### Crystals of space group I4/mcm: formation energy and net spin moment per atom outside the frozen 4f shells

The table lists the formation energy and net spin moment per atom outside the frozen 4f shells of 13 crystals of space group I4/mcm, calculated with PBE+U in VASP. The mean atomic mass needs no calculation, since it follows from each formula.

| crystal | formation energy (eV/atom) | net moment per atom, without frozen 4f (μB) | mean atomic mass (u) |
|---|---|---|---|
| Gd4TbAg2Sb | -0.41 | 3.9 | 140.7 |
| BaEr2FeO5 | -3.17 | 0.4 | 67.5 |
| SrPr2CoO5 | -3.01 | 0.0 | 56.5 |
| Eu4DyInTl2 | -0.31 | 3.8 | 161.7 |
| Gd4TbTl3 | -0.30 | 3.8 | 175.1 |
| PrEu4Si2Ge | -0.49 | 3.6 | 109.7 |
| CaTb2FeO5 | -3.09 | 0.0 | 54.9 |
| Pr4EuZnTl2 | -0.23 | 1.1 | 148.7 |
| TmV2F11 | -3.39 | 0.1 | 34.3 |
| Gd4HoTl3 | -0.28 | 3.8 | 175.9 |
| GdDy4Ga3 | -0.47 | 0.9 | 127.1 |
| BaTm2MnO5 | -3.28 | 0.0 | 67.8 |
| SrPr2MnO5 | -3.12 | 0.0 | 56.0 |

Pr4EuZnTl2 and TmV2F11 mark the two ends of the range in formation energy, with -0.23 eV/atom and -3.39 eV/atom. For most crystals, the higher the formation energy, the higher the mean atomic mass.

Compare CaTb2FeO5 and BaTm2MnO5. With -3.09 eV/atom, the formation energy of CaTb2FeO5 is higher than the -3.28 eV/atom of BaTm2MnO5, yet its mean atomic mass, 54.9 u, is lower than 67.8 u. A further case is Pr4EuZnTl2 against Gd4TbTl3. Although Pr4EuZnTl2 has the higher formation energy (-0.23 eV/atom versus -0.30 eV/atom), its mean atomic mass is lower, at 148.7 u compared with 175.1 u for Gd4TbTl3. Splitting the table by whether the crystals contain oxygen gives a mean formation energy of -3.13 eV/atom for those 5 and -0.73 eV/atom for the others.

Not every crystal here is known to exist outside calculations, and this kind of calculation does not show which ones can be made.